For 15 crystals of space group Cmmm, the Debye temperature, volume per atom and bulk modulus were calculated with PET-OMat-S, using UPET, and are collected in the following table.

```json
[
  {"crystal": "Cs2Pb2BrCl5", "elastic Debye temperature (K)": 135.16, "volume per atom (Å³)": 38.71, "bulk modulus (GPa)": 21},
  {"crystal": "MnAu5", "elastic Debye temperature (K)": 148.42, "volume per atom (Å³)": 17.48, "bulk modulus (GPa)": 128},
  {"crystal": "TaW3", "elastic Debye temperature (K)": 318.26, "volume per atom (Å³)": 16.60, "bulk modulus (GPa)": 267},
  {"crystal": "YNi2Pt3", "elastic Debye temperature (K)": 291.68, "volume per atom (Å³)": 16.43, "bulk modulus (GPa)": 166},
  {"crystal": "NiIr2RuSi8", "elastic Debye temperature (K)": 339.07, "volume per atom (Å³)": 15.00, "bulk modulus (GPa)": 165},
  {"crystal": "CuPd3", "elastic Debye temperature (K)": 286.35, "volume per atom (Å³)": 14.54, "bulk modulus (GPa)": 161},
  {"crystal": "FeCoPd2", "elastic Debye temperature (K)": 380.47, "volume per atom (Å³)": 13.56, "bulk modulus (GPa)": 131},
  {"crystal": "Co2PdPt", "elastic Debye temperature (K)": 363.05, "volume per atom (Å³)": 13.36, "bulk modulus (GPa)": 154},
  {"crystal": "Al6NiRh2Ru3", "elastic Debye temperature (K)": 510.22, "volume per atom (Å³)": 13.34, "bulk modulus (GPa)": 184},
  {"crystal": "MnNi2Pt", "elastic Debye temperature (K)": 376.85, "volume per atom (Å³)": 12.76, "bulk modulus (GPa)": 186},
  {"crystal": "Al8Ni5Cu2Rh", "elastic Debye temperature (K)": 468.35, "volume per atom (Å³)": 12.51, "bulk modulus (GPa)": 151},
  {"crystal": "Al2CoNi", "elastic Debye temperature (K)": 484.10, "volume per atom (Å³)": 11.84, "bulk modulus (GPa)": 163},
  {"crystal": "CoCu3", "elastic Debye temperature (K)": 380.25, "volume per atom (Å³)": 11.55, "bulk modulus (GPa)": 154},
  {"crystal": "MnFe7", "elastic Debye temperature (K)": 463.88, "volume per atom (Å³)": 11.32, "bulk modulus (GPa)": 141},
  {"crystal": "TiMnO4", "elastic Debye temperature (K)": 642.53, "volume per atom (Å³)": 10.21, "bulk modulus (GPa)": 200}
]
```

The volume per atom and the Debye temperature broadly run in opposite directions: the crystals with a larger volume per atom mostly have a lower Debye temperature. Against this tendency, Al6NiRh2Ru3 has a larger volume per atom than CoCu3 (13.34 Å³ against 11.55 Å³) and still a higher Debye temperature (510.22 K against 380.25 K). For the 3 crystals that contain aluminium, the mean Debye temperature is 487.56 K. For the remaining ones, it is 343.83 K. The Debye temperature ranges from 135.16 K for Cs2Pb2BrCl5 to 642.53 K for TiMnO4.